## Transverse speed of sound, electronic permittivity and effective electron mass of crystals of space group C2/m that contain oxygen

The table below lists the transverse speed of sound, electronic permittivity and effective electron mass of 13 crystals of space group C2/m that contain oxygen, all calculated with PBE in VASP.

```json
[
  {"crystal": "NaZr2BiO6", "transverse speed of sound (km/s)": 2.5, "electronic relative permittivity": 4.1, "electron mass (mₑ)": 1.5},
  {"crystal": "Sr2ScTaO6", "transverse speed of sound (km/s)": 3.5, "electronic relative permittivity": 4.7, "electron mass (mₑ)": 0.7},
  {"crystal": "ScAlCu2O4", "transverse speed of sound (km/s)": 3.5, "electronic relative permittivity": 5.8, "electron mass (mₑ)": 0.6},
  {"crystal": "Zr3GeO8", "transverse speed of sound (km/s)": 4.2, "electronic relative permittivity": 5.1, "electron mass (mₑ)": 0.6},
  {"crystal": "AlGaCu2O4", "transverse speed of sound (km/s)": 3.5, "electronic relative permittivity": 5.6, "electron mass (mₑ)": 0.5},
  {"crystal": "LiPbIO", "transverse speed of sound (km/s)": 1.2, "electronic relative permittivity": 4.6, "electron mass (mₑ)": 0.5},
  {"crystal": "Mg4ZrSiO8", "transverse speed of sound (km/s)": 4.5, "electronic relative permittivity": 3.4, "electron mass (mₑ)": 0.5},
  {"crystal": "MgHfO3", "transverse speed of sound (km/s)": 2.5, "electronic relative permittivity": 3.6, "electron mass (mₑ)": 0.4},
  {"crystal": "Mg4HfSiO8", "transverse speed of sound (km/s)": 4.0, "electronic relative permittivity": 3.4, "electron mass (mₑ)": 0.4},
  {"crystal": "Mg4SiGeO8", "transverse speed of sound (km/s)": 4.6, "electronic relative permittivity": 3.2, "electron mass (mₑ)": 0.3},
  {"crystal": "Mg4SiSnO8", "transverse speed of sound (km/s)": 4.3, "electronic relative permittivity": 3.3, "electron mass (mₑ)": 0.3},
  {"crystal": "Mg4ZnO5", "transverse speed of sound (km/s)": 5.0, "electronic relative permittivity": 3.5, "electron mass (mₑ)": 0.3},
  {"crystal": "ZnSiO3", "transverse speed of sound (km/s)": 3.6, "electronic relative permittivity": 3.8, "electron mass (mₑ)": 0.3}
]
```

On the whole, the electronic permittivity is higher where the effective electron mass is larger. This is a tendency, not a strict law. Exceptions exist, and NaZr2BiO6 and AlGaCu2O4 provide one. Although NaZr2BiO6 has the larger effective electron mass of the two, 1.5 mₑ against 0.5 mₑ, its electronic permittivity of 4.1 is lower than that of AlGaCu2O4, 5.6. The comparison of Mg4ZrSiO8 with ZnSiO3 likewise runs against the trend. The effective electron mass of Mg4ZrSiO8 is larger (0.5 mₑ versus 0.3 mₑ), but its electronic permittivity of 3.4 is lower than the 3.8 of ZnSiO3. Of all the crystals in the table, ScAlCu2O4 has the highest electronic permittivity, 5.8, and Mg4SiGeO8 the lowest, 3.2.